## Young's modulus, mean nearest-neighbour distance, elastic constant C44 and elastic constant C33 across crystals that contain iridium

We calculated the Young's modulus, mean nearest-neighbour distance, elastic constant C44 and elastic constant C33 of 10 crystals that contain iridium. The method was PET-OMat-S, and the runs were done in UPET.

```
crystal              Young's modulus (GPa)  mean nearest-neighbour distance (Å)  C44 (GPa)  C33 (GPa)
Ag4Pt3Ir (P-6m2)                       154                               2.7845         29        263
Ag2PtIr3 (P4mm)                        221                               2.7356         72        241
Fe2Ir7 (P-31m)                         349                               2.6559        147        430
Cu2Ir (I4/mmm)                         182                               2.5825        107        210
Al5Co3Ir2 (P-6m2)                      103                               2.5781         15        148
Co2NiIrGe4 (P4/mmm)                     29                               2.5656          1        173
Co3IrRu3 (P3m1)                        335                               2.5502        109        438
Al6Pt3Ir (P3m1)                        188                               2.5252         78        269
Al4Ni3Cu2Ir (P3m1)                     127                               2.4163         42        272
NiIr2Si6 (P-3m1)                        99                               2.4136         39        223
```

The elastic constant C44 and the Young's modulus tend to move together. A higher elastic constant C44 usually comes with a higher Young's modulus. There can be exceptions. Compare Cu2Ir with Ag2PtIr3. The elastic constant C44 is 107 GPa for Cu2Ir and 72 GPa for Ag2PtIr3. The Young's modulus is 182 GPa for Cu2Ir and 221 GPa for Ag2PtIr3. So here the trend breaks, since the Young's modulus of Cu2Ir is lower. Group the crystals. The 3 that contain nickel have a mean Young's modulus of 85 GPa. The remaining ones have a mean of 219 GPa.